## Computed volume per atom and density for crystals that contain antimony

Take 12 crystals that contain antimony. Their volume per atom and density, as listed below, were obtained from PBE calculations in the unnamed plane-wave code. The mean atomic mass is given by the composition. The calculations do not produce it.

| crystal | structure | volume per atom (Å³) | mean atomic mass (u) | density (g/cm³) |
|---|---|---|---|---|
| Ga4SbP3 | P-4m2 | 22.9 | 62 | 4.5 |
| Al2InSb3 | P3m1 | 32.1 | 89 | 4.6 |
| YSnSbC2 | P4/mmm | 22.2 | 71 | 5.3 |
| In3Sb2As | P3m1 | 34.2 | 110 | 5.4 |
| GaSb | P4_12_12 | 29.5 | 96 | 5.4 |
| Ge2Sb2Se | P2_1/m | 28.0 | 94 | 5.5 |
| In3Sb2As | I4/mmm | 31.5 | 110 | 5.8 |
| GaRe2Sb3 | P-6m2 | 37.8 | 135 | 5.9 |
| Zn2Sb3 | R-3c | 25.6 | 99 | 6.4 |
| GaSb3 | Im-3m | 27.6 | 109 | 6.5 |
| GaSb4 | I4/mmm | 28.0 | 111 | 6.6 |
| NiSbH | P6_3/mmc | 12.7 | 60 | 7.9 |

GaRe2Sb3 has the largest volume per atom here, 37.8 Å³. NiSbH has the smallest, 12.7 Å³. The volume per atom and the mean atomic mass tend to move together. A larger volume per atom usually comes with a higher mean atomic mass. There can be exceptions.

Al2InSb3 and GaSb3 break the pattern. The volume per atom of Al2InSb3 is larger: 32.1 Å³ against 27.6 Å³. But its mean atomic mass is lower: 89 u against 109 u. Here is another exception. Ge2Sb2Se has the larger volume per atom, 28.0 Å³ against 25.6 Å³ for Zn2Sb3. Still, its mean atomic mass is lower: 94 u against 99 u. Now split the table. 3 crystals contain indium. Their mean volume per atom is 32.6 Å³. The others average 26.0 Å³.